This table holds calculated values, not measured ones: the effective hole mass and band gap of 8 crystals of three elements, obtained with PBEsol+SOC in GPAW. The geometries were fixed in advance by a relaxation with r2SCAN, and these calculations used them as they were. Unlike the other columns, the mean atomic mass follows from the formula alone.

```
crystal,hole mass (mₑ),band gap (eV),mean atomic mass (u)
HfSi2C3 (P6_3mc),0.54,0.9,45
TiSi2C3 (P6_3mc),0.79,1.1,23
Na2TeBr6 (Fm-3m),1.41,1.7,73
Rb2TeBr6 (Fm-3m),1.76,1.8,86
CsBaH3 (cubic perovskite),0.66,1.9,55
SrCa2Se3 (P-3m1),0.38,1.9,67
ScGaN2 (P3m1),2.65,2.1,36
SrCa2S3 (P-3m1),0.51,2.3,44
```

I find the largest effective hole mass for ScGaN2, 2.65 mₑ, and the smallest for SrCa2Se3, 0.38 mₑ. As far as this table goes, the band gap does not follow the effective hole mass in any recognisable way.